Below, 11 bismuth-doped crystals are listed together with their change in volume per atom and distance to the site's neighbours. All values were obtained from calculations with SevenNet-0 in SevenNet.

| crystal | crystal structure | defect | change in volume (%) | mean distance to neighbours (Å) |
|---|---|---|---|---|
| TlPbI3 | Cmcm | Bi-doped, cell of 30 atoms | 0.00 | 3.1483 |
| Ge2Sn3 | R-3m | Bi-doped, cell of 30 atoms | 2.33 | 2.9115 |
| MgCdTe2 | P3m1 | Bi-doped, cell of 36 atoms | 0.40 | 2.8441 |
| Cd3TeSeS | P3m1 | Bi-doped, −1.5% biaxial strain in the (0001) plane, cell of 24 atoms | 0.51 | 2.8049 |
| CdSnS3 | R-3 | Bi-doped, cell of 30 atoms | 1.91 | 2.7123 |
| GaP | zinc blende | Bi-doped, cell of 32 atoms | 2.06 | 2.6761 |
| TaNbCN | Amm2 | Bi-doped, cell of 24 atoms | 4.63 | 2.4802 |
| ZrHfSi2O8 | I-4m2 | Bi-doped, cell of 48 atoms | 2.23 | 2.3466 |
| MgCdSn2O6 | R3 | Bi-doped, cell of 40 atoms | 2.11 | 2.2847 |
| ZrHfO4 | P-4m2 | Bi-doped, cell of 24 atoms | 2.86 | 2.2683 |
| TiO2 | Pnnm | Bi-doped, −1.2% biaxial strain in the (100) plane, cell of 24 atoms | 3.73 | 2.1868 |

As a rule, crystals whose distance to the site's neighbours is larger have a smaller change in volume per atom. An exception is formed by Bi-doped Ge2Sn3 and Bi-doped CdSnS3: Bi-doped Ge2Sn3 has the larger distance to the site's neighbours (2.9115 Å against 2.7123 Å), yet its change in volume per atom is larger (2.33 % against 1.91 %). A further exception is formed by Bi-doped TaNbCN and Bi-doped MgCdSn2O6: Bi-doped TaNbCN has the larger distance to the site's neighbours of the two (2.4802 Å against 2.2847 Å), yet its change in volume per atom is larger than that of Bi-doped MgCdSn2O6 (4.63 % against 2.11 %). The change in volume per atom ranges from 0.00 % for Bi-doped TlPbI3 to 4.63 % for Bi-doped TaNbCN. A mean change in volume per atom of 1.23 % is found for the 4 crystals that contain cadmium. The others average 2.55 %.